Poisson's ratio, lattice parameter a and transverse speed of sound of crystals of space group P312

Below are Poisson's ratio, lattice parameter a and transverse speed of sound for 13 crystals of space group P312. The values were computed with PET-MAD-S 1.6, using UPET.

```
crystal	Poisson's ratio	a (Å)	transverse speed of sound (km/s)
MoGePbO6	0.3286	5.12	2.50
CaTiMoO6	0.3036	5.12	3.48
LiMgAlF6	0.2346	4.80	4.27
Ti6VW3Si6	0.2496	7.36	3.76
NbAl10W	0.2510	4.91	3.69
CdMoSiO6	0.3324	4.92	3.19
Nb6C2N	0.3538	5.41	2.96
SrMoGeO6	0.3233	5.10	3.00
LiZnAlF6	0.2831	4.84	3.55
BaMoGeO6	0.3361	5.14	2.70
Ta4CN	0.2877	5.36	2.86
Ta6C2N	0.2846	5.38	2.93
HfCdMoO6	0.3377	5.30	2.56
```

- The transverse speed of sound of LiMgAlF6, 4.27 km/s, is the highest in the table. That of MoGePbO6, 2.50 km/s, is the lowest.
- Transverse speed of sound and Poisson's ratio tend to move in opposite directions: where transverse speed of sound is higher, Poisson's ratio is mostly lower.
- CdMoSiO6 and Ta4CN depart from this. The transverse speed of sound of CdMoSiO6 is higher (3.19 km/s against 2.86 km/s), but its Poisson's ratio is higher (0.3324 against 0.2877).
- Mean transverse speed of sound: 3.84 km/s for the 3 crystals that contain aluminium, 2.99 km/s for the rest.